We calculated the volume per atom and density of 18 crystals of space group I4/mmm with r2SCAN as implemented in the unnamed code, and the values are collected in the table. The calculations say nothing about whether each of these crystals can be prepared. Some have only been proposed in theory.

```
crystal        volume per atom (Å³)  density (g/cm³)
TaNbGe                       17.304             11.1
Tl2CuPb2O6                   14.929              9.9
ThSiTe                       26.922              8.0
Al2NiPt                      13.224              9.7
HfV3N4                        9.492              8.5
AlCu8                        11.725              8.4
SrCaTi4Pb2O12                11.936              6.4
LaGe2                        27.198              5.8
YAu2                         20.867             12.8
ThRu2Sn2                     21.592             10.3
NbRe2                        15.773             16.3
AlRe2                        14.196             15.6
ZrNb3N4                      11.046              8.0
ThGeSe                       24.247              8.8
Ge2BC2                       12.260              4.9
TaNb2                        18.006             11.3
LuCu2Si2                     15.024              7.9
SrLi2Ta2O7                   11.805              6.7
```

The data gave no indication that the volume per atom and the density were related. The relation used was density = 1.6605 × (mean atomic mass in u) / (volume per atom in Å³), with the density in g/cm³.